This table covers 18 calcium vacancies. It shows maximum shift of a host atom, outward shift of the neighbours and defect formation energy. Each value is a MACE-MPA-0 result from MACE.

| crystal | crystal structure | defect | max. shift of a host atom (Å) | mean outward shift of neighbours (Å) | defect formation energy (eV) |
|---|---|---|---|---|---|
| CaH2 | Pnma | Ca vacancy, cell of 23 atoms | 2.599 | 0.44 | 3.592 |
| Ca4Al6O13 | I-43m | Ca vacancy, cell of 45 atoms | 0.564 | 0.26 | 7.288 |
| Ca4SbPO | I4mm | Ca vacancy (6-fold site), cell of 34 atoms | 0.542 | 0.54 | 2.377 |
| CaSeO4 | P6_222 | Ca vacancy, cell of 35 atoms | 0.458 | 0.06 | 10.385 |
| Ca2Si | Pnma | Ca vacancy (3-fold site), cell of 23 atoms | 0.272 | 0.14 | 1.913 |
| CaF2 | fluorite | Ca vacancy, cell of 23 atoms | 0.234 | 0.23 | 13.573 |
| CaLaAlO4 | I4mm | Ca vacancy, cell of 34 atoms | 0.230 | 0.14 | 6.930 |
| CaIrO3 | Cmcm | Ca vacancy, cell of 29 atoms | 0.195 | 0.07 | 5.659 |
| CaSO4 | Cmcm | Ca vacancy, cell of 47 atoms | 0.169 | 0.08 | 8.993 |
| Ca3Ag3AsP2 | P-6 | Ca vacancy, cell of 26 atoms | 0.161 | -0.04 | 2.938 |
| SrCaCu2O4 | P4/mmm | Ca vacancy, cell of 31 atoms | 0.150 | 0.15 | 7.042 |
| CaPt3O4 | Pm-3n | Ca vacancy, cell of 31 atoms | 0.143 | 0.14 | 4.967 |
| CaTaO3 | cubic perovskite | Ca vacancy, cell of 39 atoms | 0.129 | 0.13 | 0.234 |
| CaAg | Cmcm | Ca vacancy, cell of 23 atoms | 0.117 | 0.03 | 1.869 |
| CaBr2 | P4_2/mnm | Ca vacancy, cell of 23 atoms | 0.114 | 0.09 | 0.998 |
| CaHg | Cmmm | Ca vacancy, +1% biaxial strain in the (110) plane, cell of 31 atoms | 0.080 | 0.02 | 0.624 |
| CaTe | rock salt | Ca vacancy, cell of 31 atoms | 0.071 | 0.07 | 0.626 |
| CaNi2P2 | I4/mmm | Ca vacancy, cell of 24 atoms | 0.022 | -0.02 | 2.977 |

Compare the two ends. The Ca vacancy in Ca4SbPO shows the largest outward shift of the neighbours, 0.54 Å. The Ca vacancy in Ca3Ag3AsP2 shows the smallest outward shift of the neighbours, -0.04 Å. Crystals with a larger outward shift of the neighbours mostly have a larger maximum shift of a host atom as well. The trend is not strict. The Ca vacancy in SrCaCu2O4 goes against this. Its outward shift of the neighbours is larger than that of the Ca vacancy in CaSeO4, 0.15 Å against 0.06 Å. Yet its maximum shift of a host atom is smaller: 0.150 Å against 0.458 Å. Each defect is neutral. The energies count atoms as exchanged with the pure elements.